Worked example with crystals of space group R32 that contain oxygen: volumes per atom

Below you will find 13 crystals of space group R32 that contain oxygen. Their volumes per atom were calculated with PET-MAD-S 1.6, and UPET was the program used. The column with the mean atomic mass is worked out from the formula and is not an output of the calculations.

```
crystal     volume per atom (Å³)  mean atomic mass (u)
KBe2BO3F2                 11.735                  17.1
SiO2                      15.963                  20.0
RbBe2BO3F2                12.508                  22.3
CsBe2BO3F2                13.569                  27.5
YScAl2O6                   9.796                  28.4
SrZrAl2O6                 10.223                  32.9
AlInO3                    10.531                  38.0
SrSc2SnO6                 12.912                  39.2
LaSc2SbO6                 13.062                  44.7
LaLuAl2O6                 10.413                  46.4
RbLiTa2O6                 12.485                  55.0
HgGeO3                    11.685                  64.2
Zr3O                      18.012                  72.4
```

Looking down the column, Zr3O has the largest volume per atom in the table (18.012 Å³), while YScAl2O6 has the smallest (9.796 Å³). It is worth checking whether volume per atom and mean atomic mass are related. For these crystals, no clear link can be seen.